**Calculated volume per atom and maximum zone-centre phonon frequency without LO shift across crystals that contain tantalum**

The table below lists volume per atom and maximum zone-centre phonon frequency without LO shift for 8 crystals that contain tantalum, all calculated with r2SCAN+rVV10 in the unnamed code.

```
crystal        structure  volume per atom (Å³)  max. phonon at Γ, no LO shift (cm⁻¹)
TaB2            P6_3/mmc                  9.69                                894.28
Ca4TaNbAl2O12     I4/mmm                 11.46                               1042.74
Sr4TaNbAl2O12     I4/mmm                 11.95                                979.29
TaAlPb2O6          Fm-3m                 11.97                                842.56
Ba2TaAlO6          Fm-3m                 12.56                                791.36
YTaPb2O6            Amm2                 15.35                                796.22
Ba2LaTaO6            R-3                 16.03                                793.16
TaSe2           P6_3/mmc                 22.39                                265.91
```

If you compare crystals two at a time, the one with the higher maximum zone-centre phonon frequency without LO shift mostly has the smaller volume per atom. The tendency does not hold for Ca4TaNbAl2O12 and TaB2. The maximum zone-centre phonon frequency without LO shift is 1042.74 cm⁻¹ for Ca4TaNbAl2O12 and 894.28 cm⁻¹ for TaB2, while the volume per atom is 11.46 Å³ and 9.69 Å³ respectively, so the volume per atom of Ca4TaNbAl2O12 is larger. For the maximum zone-centre phonon frequency without LO shift, the extremes are Ca4TaNbAl2O12 (1042.74 cm⁻¹) and TaSe2 (265.91 cm⁻¹). Among the crystals that contain aluminium, 4 in number, the mean maximum zone-centre phonon frequency without LO shift is 913.99 cm⁻¹. For the other crystals it is 687.39 cm⁻¹.